## Calculated density and band gap for crystals that contain gallium

The table lists 12 crystals that contain gallium with their density and band gap, calculated with WC in SIESTA. The formula alone fixes the mean atomic mass, so this column is not a calculated result. Not all of these crystals have been made, and calculations like these cannot show whether they can be.

| crystal | density (g/cm³) | mean atomic mass (u) | band gap (eV) |
|---|---|---|---|
| GaInSb2 (P-4m2) | 5.5 | 107 | 0.00 |
| GaCd2CuTe4 (Cm) | 5.8 | 109 | 0.00 |
| Al3Ga3AsP5 (Cm) | 3.4 | 43 | 1.36 |
| AlGa3O6 (R3) | 5.8 | 33 | 3.06 |
| Al3GaFe2 (C2) | 5.7 | 44 | 0.17 |
| Ga5Sb2As3 (Imm2) | 5.3 | 82 | 0.00 |
| GaCd2CuS4 (Cm) | 4.6 | 61 | 0.18 |
| GaBi (zinc blende) | 7.1 | 139 | 0.00 |
| Ga2O3 (C2/m) | 5.8 | 37 | 1.99 |
| Al3GaAg4O8 (R-3m) | 6.5 | 44 | 1.24 |
| ScGaN2 (R-3m) | 5.7 | 36 | 1.41 |
| MgGa2Se4 (I-4) | 4.5 | 69 | 1.79 |

A mean band gap of 2.10 eV holds for the 3 crystals that contain oxygen, against 0.55 eV for the rest. A larger band gap tends to go with a lower mean atomic mass in this table. The tendency does not hold for MgGa2Se4 and Al3GaFe2. Although MgGa2Se4 has the larger band gap, 1.79 eV compared with 0.17 eV, its mean atomic mass of 69 u is higher than the 44 u of Al3GaFe2.